**Results for titanium vacancies (maximum shift of a host atom and outward shift of the neighbours)**

The table lists 17 titanium vacancies with their maximum shift of a host atom and outward shift of the neighbours. Every value comes from my PET-OMat-S+D3(BJ) calculations in UPET.

```
crystal	crystal structure	defect	max. shift of a host atom (Å)	mean outward shift of neighbours (Å)
SrTiO3	I4/mcm	Ti vacancy, cell of 29 atoms	0.19	0.05
Ti2BrN2Cl	R3m	Ti vacancy (site 2 of 2), cell of 23 atoms	0.12	0.10
BaSrTi2O6	P4mm	Ti vacancy (6-fold site), cell of 29 atoms	0.30	0.13
SrLiTiH6	F-43m	Ti vacancy, cell of 35 atoms	0.55	0.22
TiO2	Fd-3m	Ti vacancy, cell of 23 atoms	0.03	-0.03
BaTiO3	R3m	Ti vacancy, −1.6% biaxial strain in the (0001) plane, cell of 34 atoms	0.27	0.25
ZrTiS4	P-3m1	Ti vacancy, cell of 23 atoms	0.09	-0.02
Ba2ZrTiO6	Fm-3m	Ti vacancy, cell of 39 atoms	0.11	0.11
TiSn2Se2S4	P-3m1	Ti vacancy, cell of 35 atoms	0.11	0.03
TiSiO4	F-43m	Ti vacancy, cell of 23 atoms	0.76	0.13
HfTi3O8	P2	Ti vacancy (site 1 of 3), cell of 23 atoms	0.37	0.17
TiSn3Se4S4	P3m1	Ti vacancy, cell of 47 atoms	1.13	0.27
Zr2HfTiO8	I-4	Ti vacancy, cell of 47 atoms	0.27	0.26
ZrTi2Pb3O9	P4mm	Ti vacancy (site 1 of 2), cell of 29 atoms	0.32	0.13
Li5TiP3	C2/c	Ti vacancy, cell of 35 atoms	0.56	0.35
TiS2	Fd-3m	Ti vacancy, cell of 23 atoms	0.12	0.00
TiSiC2	R3m	Ti vacancy, cell of 27 atoms	0.33	0.07
```

There is a loose tendency for crystals with a larger outward shift of the neighbours to have a larger maximum shift of a host atom too. An exception I noticed is the Ti vacancy in Zr2HfTiO8: its outward shift of the neighbours of 0.26 Å is above the 0.13 Å of the Ti vacancy in TiSiO4, but its maximum shift of a host atom, 0.27 Å, is smaller than the 0.76 Å I get for the Ti vacancy in TiSiO4.